The table lists 20 crystals of three elements. For each, the volume per atom and density come from rev-vdW-DF2 calculations run in CP2K.

```
crystal      structure  volume per atom (Å³)  density (g/cm³)
B2PN              P3m1                  8.83              3.1
Hf3TiO8           Pmmm                 10.35              9.5
CeZr3O8           Amm2                 11.83              6.3
Hf2CN             R-3m                 11.86             13.4
Tc2N3F3             C2                 12.46              4.9
AlAuN2             R3m                 12.51              8.4
YIn3N4           Pm-3m                 13.61              7.5
Li2GaPd          F-43m                 14.06              5.6
CuBS2            I-42d                 14.19              4.1
Nb2AlCu           Pmmm                 15.96              7.2
AuBS2            I-42d                 16.02              7.0
TiCoSb    half-Heusler                 17.11              7.4
Nb6AlAu           Pm-3                 17.67              9.2
MoSeS            P-6m2                 19.30              5.9
TaPtS4            C2/m                 19.57              7.1
W2Se3S           P-6m2                 20.17              8.7
HfSiO4           F-43m                 23.03              3.3
BaGeBr4         P4/nmm                 32.06              4.6
ZnSnSb2          I-42d                 33.13              5.4
AlIn2Sb3          Imm2                 34.27              5.0
```

Of the crystals in the table, Hf2CN has the highest density, 13.4 g/cm³, and B2PN the lowest density, 3.1 g/cm³. The volume per atom does not follow the density in any clear way in this set. For reference, the density in g/cm³ is 1.6605 times the mean atomic mass in u over the volume per atom in Å³.